**Crystals of space group P4/mmm that contain oxygen compared by mean nearest-neighbour distance, shear modulus and longitudinal speed of sound**

For 7 crystals of space group P4/mmm that contain oxygen we calculated the mean nearest-neighbour distance, shear modulus and longitudinal speed of sound with SevenNet-l3i5, using SevenNet 0.13.0. The results are collected in the table below.

```
crystal,mean nearest-neighbour distance (Å),shear modulus (GPa),longitudinal speed of sound (km/s)
MgCdO2,2.2888,60.4,6.14
Ba2SnPbO6,2.2816,71.6,5.34
Ba2YNbO6,2.2482,71.7,6.22
ZrTiPb2O6,2.1674,78.2,5.82
BaSrHf2O6,2.2487,96.7,6.11
Sr2NbAlO6,2.1047,97.1,7.48
TaPbNO2,2.2018,101.8,5.61
```

In most rows, a higher shear modulus is paired with a smaller mean nearest-neighbour distance. Treat this as a tendency, not a rule. When BaSrHf2O6 and Ba2YNbO6 are compared, the tendency is reversed: BaSrHf2O6 has the higher shear modulus, 96.7 GPa against 71.7 GPa, yet its mean nearest-neighbour distance is larger, 2.2487 Å against 2.2482 Å. The mean nearest-neighbour distance spans a range from 2.1047 Å for Sr2NbAlO6 up to 2.2888 Å for MgCdO2.